Table of ionisation energy and band gap for films with (100) faces

With WC in SIESTA 5.4.2, we calculate the ionisation energy and band gap of 8 films with (100) faces and list them below. The structures come from an earlier relaxation with PBE.

| crystal | crystal structure | film | ionisation energy (eV) | band gap (eV) |
|---|---|---|---|---|
| Ga4InAs5(100) | Imm2 | 6.2 Å | 5.0 | 0.4 |
| PdSeS(100) | Pca2_1 | 8.8 Å | 5.2 | 0.6 |
| Cd3Hg2Te4Se(100) | I-4m2 | 4.6 Å | 5.3 | 1.7 |
| MgCd4TeS4(100) | I-4m2 | 4.3 Å | 5.2 | 1.8 |
| SiGeO4(100) | Cmmm | 12.3 Å | 8.0 | 2.4 |
| Sr2TiSnO6(100) | I4/m | 11.3 Å | 6.1 | 2.6 |
| ZrHfO4(100) | P2_1 | 15.3 Å | 7.1 | 3.4 |
| ZrO2(100) | P4_2/nmc | 7.2 Å | 6.0 | 3.5 |

- The band gap is largest for ZrO2(100) and smallest for Ga4InAs5(100): 3.5 eV against 0.4 eV.
- Where the band gap is larger, the ionisation energy tends to be higher too.
- The tendency fails for ZrO2(100) against SiGeO4(100): the band gap of ZrO2(100) is larger (3.5 eV versus 2.4 eV), and still its ionisation energy is lower (6.0 eV versus 8.0 eV).
- Splitting the table, we find a mean band gap of 3.0 eV among the 4 crystals that contain oxygen and 1.1 eV among the remaining ones.